Results for crystals with the fluorite structure: Young's modulus, lattice parameter a and minimum optical phonon frequency

Listed below are 9 crystals with the fluorite structure with their Young's modulus, lattice parameter a and minimum optical phonon frequency, as obtained from r2SCAN calculations in the unnamed code.

| crystal | Young's modulus (GPa) | a (Å) | min. optical phonon at Γ (cm⁻¹) |
|---|---|---|---|
| CdF2 | 94.3 | 5.388 | 223.7 |
| PbF2 | 66.7 | 5.921 | 104.7 |
| LuH2 | 170.0 | 4.993 | 975.6 |
| NiSi2 | 159.8 | 5.384 | 318.2 |
| ZrO2 | 301.8 | 5.089 | 243.1 |
| ZnIn2 | 41.3 | 6.541 | 100.9 |
| LiGa2 | 19.4 | 5.894 | 105.3 |
| HgF2 | 52.6 | 5.547 | 191.6 |
| LaH2 | 92.9 | 5.666 | 807.3 |

Among the listed crystals, the Young's modulus of ZrO2 is highest and that of LiGa2 is lowest, with 301.8 GPa and 19.4 GPa respectively. A tendency is seen for the Young's modulus to be lower where the lattice parameter a is larger. One deviation is found for PbF2 and LiGa2. The lattice parameter a is 5.921 Å for PbF2 and 5.894 Å for LiGa2, while the Young's modulus is 66.7 GPa and 19.4 GPa, so the Young's modulus of PbF2 is higher despite its larger lattice parameter a.